## Ionisation energy and minimum direct gap of films that contain silicon

For 9 films that contain silicon we have calculated the ionisation energy and minimum direct gap with PBE, using VASP, and the results are collected in the following table. The structures used here are not relaxed with the present method but had been relaxed earlier with PBEsol.

| crystal | crystal structure | film | ionisation energy (eV) | minimum direct gap (eV) |
|---|---|---|---|---|
| MgSiO3(100) | – | 12 Å, O at the surface | 7.70 | 4.8 |
| LaNbSi2O8(100) | I-4m2 | 6.9 Å | 7.17 | 2.7 |
| Si3N4(0001) | P6_3/m | 5.8 Å | 6.17 | 2.3 |
| ZrSi3O8(100) | Cmmm | 9.1 Å | 6.80 | 2.0 |
| SiGe5(100) | Imm2 | 8.0 Å, H-capped | 4.48 | 1.2 |
| Si3Ge2Sn(11-20) | P3m1 | 8.1 Å, H-capped | 4.57 | 1.2 |
| ZnSiN2(11-20) | P3m1 | 7.6 Å | 5.16 | 1.1 |
| Si2Ge3Sn(010) | Imm2 | 6.1 Å, H-capped | 4.27 | 1.1 |
| CdSiN2(11-20) | R3m | 4.7 Å | 5.13 | 0.9 |

Of all the crystals in the table, MgSiO3(100) has the largest minimum direct gap, 4.8 eV, and CdSiN2(11-20) the smallest, 0.9 eV. The ionisation energy tends to follow the minimum direct gap. Crystals whose minimum direct gap is larger mostly show a higher ionisation energy, though not in every case. Compare SiGe5(100) with ZnSiN2(11-20). The minimum direct gap is 1.2 eV for SiGe5(100) and 1.1 eV for ZnSiN2(11-20), so that of SiGe5(100) is larger. Even so, the ionisation energy of SiGe5(100), 4.48 eV, is lower than that of ZnSiN2(11-20), 5.16 eV. It is useful to split the table. The 3 crystals that contain oxygen average 3.2 eV in minimum direct gap, while the others average 1.3 eV.